**Notes on density and volume per atom of crystals that contain molybdenum**

I used SIESTA with LDA to calculate the density and volume per atom of the 15 crystals that contain molybdenum in this table.

| crystal | density (g/cm³) | volume per atom (Å³) |
|---|---|---|
| TiNbMo2 (C2/m) | 8.8 | 15.62 |
| WMo (Fd-3m) | 15.2 | 15.32 |
| W2MoO9 (P-3m1) | 6.2 | 13.52 |
| MoTe4Br (P-1) | 6.6 | 28.83 |
| ZrMoCN (R3m) | 8.1 | 10.94 |
| TaMoO4 (P2_1/c) | 9.2 | 10.25 |
| ZrMoTe2Se2 (Pm) | 7.1 | 23.54 |
| MoSi2 (I4/mmm) | 6.4 | 13.10 |
| NbMo3Se5S3 (Pm) | 6.3 | 19.08 |
| MoSiC2 (P-4m2) | 5.3 | 11.55 |
| MoSn2 (P6_222) | 9.7 | 18.95 |
| TiMo3N4 (R-3m) | 8.5 | 9.60 |
| WMo2N3 (P-3m1) | 11.9 | 9.74 |
| IrMoO5 (Amm2) | 6.9 | 12.64 |
| VW2MoSi8 (P2/m) | 7.9 | 12.96 |

I see no clear relation between density and volume per atom in this table. The density follows from two numbers: mean atomic mass in u over volume per atom in Å³. The factor 1.6605 converts the result to g/cm³.